We calculated the formation energy and maximum atomic spin moment of 6 crystals that contain selenium with PBEsol, using SIESTA 5.4.2. The results are collected in the table. Mind that the mean atomic mass is not calculated here. It is fixed by the chemical formula. It should be remembered that not all of these crystals need be makeable. The calculations do not decide this, and some exist only on paper.

| crystal | formation energy (eV/atom) | mean atomic mass (u) | max. spin moment of an atom (μB) |
|---|---|---|---|
| VCuSeO (Pmm2) | -0.8789 | 52.4 | 1.813 |
| Mn2CrSe3 (C2/m) | -0.3623 | 66.5 | 4.123 |
| NbVSe4 (P2_1/c) | -0.6695 | 76.6 | 1.527 |
| Cr4InAuSe8 (F-43m) | -0.4391 | 82.3 | 2.949 |
| FeMo4Se8 (F-43m) | -0.4863 | 82.4 | 3.425 |
| MnHgSeS (R3m) | -0.3863 | 91.6 | 2.557 |

If one sorts the crystals by maximum atomic spin moment, the formation energy mostly increases along with it: a larger maximum atomic spin moment tends to come with a higher formation energy. One exception is FeMo4Se8. Its maximum atomic spin moment is larger than that of MnHgSeS (3.425 μB against 2.557 μB), and still its formation energy, at -0.4863 eV/atom, is lower than that of MnHgSeS, at -0.3863 eV/atom. The formation energy ranges from -0.8789 eV/atom for VCuSeO to -0.3623 eV/atom for Mn2CrSe3.